### Net spin moment per atom and work function of films with (100) faces

We used SIESTA 5.4.2 with LDA to calculate the net spin moment per atom and work function of 10 films with (100) faces. The table shows what came out. We did not relax the structures in this step. They had already been relaxed with PBEsol.

| crystal | crystal structure | film | net moment per atom (μB) | work function (eV) |
|---|---|---|---|---|
| Ba2CoAg2Se2O2(100) | I4/mmm | 8.1 Å | 0.249 | 3.833 |
| NbVO4(100) | P-42_1m | 9.4 Å | 0.332 | 5.477 |
| CoRh(100) | C2/m | 16.6 Å | 1.036 | 5.278 |
| CoPd(100) | Pmmn | 6.6 Å | 1.116 | 4.550 |
| FeCoNi(100) | I4mm | 4.9 Å | 1.694 | 4.324 |
| Mn2Ga5(100) | P4/mbm | 4.3 Å | 0.511 | 4.393 |
| NiPd(100) | C2/m | 4.3 Å | 0.562 | 5.372 |
| Co3Pd(100) | Imm2 | 5.1 Å | 1.425 | 4.490 |
| CoRuSiGe(100) | P2_1 | 13.9 Å | 0.060 | 4.489 |
| ScVSn2(100) | Pmn2_1 | 4.2 Å | 0.670 | 4.251 |

NbVO4(100) comes out with the largest work function in the table, 5.477 eV, while Ba2CoAg2Se2O2(100) has the smallest, 3.833 eV. Comparing the work function with the net spin moment per atom does not show a clear pattern for these crystals. The work function is almost the same for CoPd(100) (4.550 eV) and CoRuSiGe(100) (4.489 eV), while the net spin moment per atom differs clearly: 1.116 μB against 0.060 μB.